# Table of formation energy, density, volume per atom and density of states near the Fermi level for crystals of space group R-3m that contain sulfur

For 10 crystals of space group R-3m that contain sulfur, the table gives the formation energy, density, volume per atom and density of states near the Fermi level as calculated with PBEsol in VASP.

```json
[
  {"crystal": "Bi2S3", "formation energy (eV/atom)": 0.1691, "density (g/cm³)": 7.343, "volume per atom (Å³)": 23.3, "DOS within 0.2 eV of the Fermi level (states/eV per atom)": 0.3},
  {"crystal": "Bi2P2S3", "formation energy (eV/atom)": 0.0338, "density (g/cm³)": 6.512, "volume per atom (Å³)": 21.0, "DOS within 0.2 eV of the Fermi level (states/eV per atom)": 0.3},
  {"crystal": "MnCoS2", "formation energy (eV/atom)": -0.3295, "density (g/cm³)": 5.479, "volume per atom (Å³)": 13.5, "DOS within 0.2 eV of the Fermi level (states/eV per atom)": 0.7},
  {"crystal": "Al2TeS", "formation energy (eV/atom)": -0.3442, "density (g/cm³)": 4.354, "volume per atom (Å³)": 20.4, "DOS within 0.2 eV of the Fermi level (states/eV per atom)": 0.4},
  {"crystal": "Cd2TeS", "formation energy (eV/atom)": -0.3520, "density (g/cm³)": 6.837, "volume per atom (Å³)": 23.3, "DOS within 0.2 eV of the Fermi level (states/eV per atom)": 0.3},
  {"crystal": "Ni3Sn2S2", "formation energy (eV/atom)": -0.4639, "density (g/cm³)": 7.173, "volume per atom (Å³)": 15.8, "DOS within 0.2 eV of the Fermi level (states/eV per atom)": 0.5},
  {"crystal": "In2Ni3S2", "formation energy (eV/atom)": -0.4799, "density (g/cm³)": 7.128, "volume per atom (Å³)": 15.6, "DOS within 0.2 eV of the Fermi level (states/eV per atom)": 0.5},
  {"crystal": "Hf2Ni3S2", "formation energy (eV/atom)": -0.6227, "density (g/cm³)": 10.024, "volume per atom (Å³)": 14.1, "DOS within 0.2 eV of the Fermi level (states/eV per atom)": 0.7},
  {"crystal": "TiS", "formation energy (eV/atom)": -1.4878, "density (g/cm³)": 4.532, "volume per atom (Å³)": 14.6, "DOS within 0.2 eV of the Fermi level (states/eV per atom)": 0.8},
  {"crystal": "Zr2SN", "formation energy (eV/atom)": -1.7619, "density (g/cm³)": 6.457, "volume per atom (Å³)": 14.7, "DOS within 0.2 eV of the Fermi level (states/eV per atom)": 0.4}
]
```

Taking the 3 crystals that contain nickel as a group, their mean volume per atom is 15.2 Å³, against 18.7 Å³ for all others. On the whole, a higher density of states near the Fermi level goes with a smaller volume per atom. Compare Ni3Sn2S2 and Zr2SN: the first has the higher density of states near the Fermi level, 0.5 states/eV per atom against 0.4 states/eV per atom, but its volume per atom is larger, 15.8 Å³ against 14.7 Å³.